We calculated the elastic constant C13, maximum zone-centre phonon frequency without LO shift and elastic constant C11 of 14 crystals of space group I-4 with r2SCAN, using the unnamed plane-wave code, and list them in the table. Unlike the other columns, the mean atomic mass is not calculated but taken from the chemical formula.

```
crystal     mean atomic mass (u)  C13 (GPa)  max. phonon at Γ, no LO shift (cm⁻¹)  C11 (GPa)
AlPO4                       20.3       14.7                               1117.17         69
ScSbO4                      38.5        4.5                                915.98         23
GeSn5N8                     55.6       82.2                                765.92        131
AuPS4                       59.4       27.1                                521.39         68
Li2CdSiS4                   35.3       38.2                                506.52         61
Al5AsP4                     33.4       64.7                                435.33        144
AlGaAg2S4                   55.1       60.4                                433.18         91
Li2CdSiSe4                  58.8       31.8                                411.03         51
Ga5AsP4                     54.7       58.3                                388.65        148
In5AsP4                     77.3       51.7                                337.52        103
Al5Sb4As                    69.7       43.0                                327.89         98
MgGaInTe4                  102.7       21.0                                249.83         40
GaInCdTe4                  115.3       21.1                                208.70         42
MnGaInTe4                  107.1       21.2                                204.87         42
```

At 148 GPa, the elastic constant C11 of Ga5AsP4 is the highest in the table. At the other end stands ScSbO4, whose elastic constant C11 of 23 GPa is the lowest. On the whole, the elastic constant C13 is higher where the elastic constant C11 is higher, although the rule is not strict. AlPO4 and Li2CdSiSe4 provide a counterexample. The elastic constant C11 of AlPO4 is higher (69 GPa against 51 GPa), but the elastic constant C13 of AlPO4 is lower (14.7 GPa against 31.8 GPa). The mean elastic constant C11 is 123 GPa for the 4 crystals that contain arsenic and 62 GPa for those that do not.